The table below lists the minimum optical phonon frequency, density and maximum zone-centre phonon frequency without LO shift of 10 crystals of space group P-4m2, as calculated with PBEsol in VASP.

| crystal | min. optical phonon at Γ (cm⁻¹) | density (g/cm³) | max. phonon at Γ, no LO shift (cm⁻¹) |
|---|---|---|---|
| GaTlSb2 | 28.78 | 6.6 | 195 |
| AlInSbAs | 39.63 | 4.9 | 330 |
| Zr3HfS8 | -59.59 | 4.9 | 372 |
| ZnPbS2 | 54.62 | 5.4 | 283 |
| CsKCdSe2 | 52.76 | 4.3 | 144 |
| Cd3HgS4 | 30.28 | 5.5 | 286 |
| NbBiO4 | -199.86 | 8.3 | 578 |
| Zr3SiO8 | -249.71 | 5.6 | 713 |
| AlInSbP | 46.34 | 4.5 | 371 |
| AlInSbN | 23.53 | 5.7 | 569 |

- A higher minimum optical phonon frequency is generally accompanied by a lower maximum zone-centre phonon frequency without LO shift in this table.
- One exception is AlInSbP. Its minimum optical phonon frequency of 46.34 cm⁻¹ exceeds the 28.78 cm⁻¹ of GaTlSb2, while its maximum zone-centre phonon frequency without LO shift, at 371 cm⁻¹, is higher than that of GaTlSb2, at 195 cm⁻¹.
- Of the crystals in the table, Zr3SiO8 has the highest maximum zone-centre phonon frequency without LO shift, at 713 cm⁻¹, and CsKCdSe2 the lowest, at 144 cm⁻¹.
- The series AlInSbN 569 cm⁻¹, AlInSbP 371 cm⁻¹, AlInSbAs 330 cm⁻¹ differs only in one element, taken from successive rows of the same group. Along it, the maximum zone-centre phonon frequency without LO shift decreases throughout.

Where the table lists a negative phonon frequency, the frequency is in fact imaginary. We conclude that the structure, as given, is not stable.